## Band gap and electron affinity for films that contain arsenic

We calculated the band gap and electron affinity for 11 films that contain arsenic with r2SCAN in the unnamed plane-wave code, and the results are listed below.

```
crystal            crystal structure    film  band gap (eV)  electron affinity (eV)
SrMg2As2(11-20)                P-3m1  13.2 Å          1.757                     2.7
ZnInAsSe(11-20)                  R3m   8.3 Å          1.657                     3.9
GaAs(10-10)                 wurtzite  14.0 Å          1.257                     3.8
Ba2ZnAsN(010)                 P2_1/m   4.1 Å          1.123                     1.2
SrCuAs(11-20)               P6_3/mmc   8.4 Å          0.781                     2.7
In3AsP2(010)                    Imm2   6.3 Å          0.755                     4.5
Al3InSb3As(11-20)                R3m  17.3 Å          0.671                     4.1
Al4GaAs5(010)                     Cm   6.0 Å          0.653                     4.9
Zn2GeSnAs4(100)                  I-4  11.5 Å          0.605                     4.6
Ga5Sb3As2(100)                  Imm2   6.3 Å          0.393                     4.6
PtSbAs(001)                    P2_13  12.4 Å          0.155                     4.8
```

The band gap and the electron affinity tend to move in opposite directions: where the band gap is larger, the electron affinity is mostly smaller. The trend is not followed by ZnInAsSe(11-20) and SrCuAs(11-20). The band gap of ZnInAsSe(11-20) is larger (1.657 eV, against 0.781 eV for SrCuAs(11-20)), while the electron affinity of ZnInAsSe(11-20), at 3.9 eV, is larger than the 2.7 eV of SrCuAs(11-20). If you take only the 3 crystals that contain antimony, their band gap averages 0.406 eV, compared with 1.073 eV for the rest. The largest band gap belongs to SrMg2As2(11-20) (1.757 eV), and the smallest to PtSbAs(001) (0.155 eV).